Here are 9 crystals of the WC type with their mean nearest-neighbour distance, lattice parameter c and Young's modulus. Every value comes from a PET-OMAD-S calculation run in UPET.

| crystal | mean nearest-neighbour distance (Å) | c (Å) | Young's modulus (GPa) |
|---|---|---|---|
| MoC | 2.18 | 2.8063 | 522 |
| WP | 2.45 | 3.1954 | 319 |
| ZrN | 2.30 | 2.8911 | 288 |
| TaP | 2.52 | 3.3351 | 284 |
| NbAs | 2.61 | 3.4920 | 219 |
| LiIr | 2.64 | 4.3575 | 165 |
| AuPt | 2.77 | 4.7993 | 131 |
| InP | 2.77 | 3.4226 | 62 |
| GaP | 2.58 | 3.1559 | 60 |

Of all the crystals here, MoC has the highest Young's modulus (522 GPa) and GaP the lowest (60 GPa). The Young's modulus generally moves against the mean nearest-neighbour distance. Crystals with a larger mean nearest-neighbour distance mostly show a lower Young's modulus, even if not all of them do. Compare LiIr with GaP. LiIr has a larger mean nearest-neighbour distance, 2.64 Å against 2.58 Å, and still its Young's modulus, at 165 GPa, is higher than that of GaP, at 60 GPa.